### Calculated effective hole mass and minimum direct gap of crystals of three elements

This table gives the effective hole mass and minimum direct gap of 7 crystals of three elements. The values come from PBEsol+SOC calculations run in VASP 6.6.1. A prior relaxation with PBEsol provided the structures for these calculations. The column with the mean atomic mass comes from the formula alone.

\begin{tabular}{lrrrr}
\hline
crystal & structure & hole mass (mₑ) & minimum direct gap (eV) & mean atomic mass (u) \\
\hline
YAlN2 & P3m1 & 1.95 & 2.4 & 35.98 \\
Al3AsP2 & P3m1 & 0.32 & 2.3 & 36.30 \\
YCO & C2/m & 2.30 & 2.9 & 38.97 \\
Si3PbC4 & P3m1 & 0.66 & 1.1 & 42.44 \\
NbInC2 & P6\_3mc & 0.63 & 1.2 & 57.94 \\
KPbF3 & cubic perovskite & 0.30 & 1.8 & 60.66 \\
KLuTe2 & R-3m & 0.24 & 1.7 & 117.32 \\
\hline
\end{tabular}

The mean atomic mass and the effective hole mass tend to move in opposite directions. Where the mean atomic mass is higher, the effective hole mass is mostly smaller. Against the trend, the effective hole mass of Si3PbC4 is larger than that of Al3AsP2, at 0.66 mₑ against 0.32 mₑ. This holds although the mean atomic mass of Si3PbC4 is higher, at 42.44 u against 36.30 u. YAlN2 and Al3AsP2 agree closely in mean atomic mass, with 35.98 u and 36.30 u. They differ clearly in effective hole mass, with 1.95 mₑ and 0.32 mₑ.